Here are 7 crystals of space group Fmm2 that contain carbon with their lattice parameter a and lattice parameter b, calculated with PBEsol using the unnamed plane-wave code. The mean atomic mass in the table is not a calculated result. It follows directly from the formula.

```
crystal     a (Å)  b (Å)  mean atomic mass (u)
SiGe4Sn3C8   6.65  6.666                 48.18
Si3Ge4SnC8   6.43  6.432                 36.85
Nb4C3N       5.70  6.013                 52.71
Nb4CN3       5.69  5.918                 53.21
CrW3C2N2     5.54  5.666                 81.94
Ta2V2C3N     5.52  5.831                 64.23
Ta2V2CN3     5.52  5.734                 64.73
```

Crystals with a larger lattice parameter b mostly have a larger lattice parameter a as well, though not in every case. Compare Ta2V2C3N with CrW3C2N2. The lattice parameter b of Ta2V2C3N is larger (5.831 Å against 5.666 Å), and still its lattice parameter a of 5.52 Å is smaller than that of CrW3C2N2, which is 5.54 Å.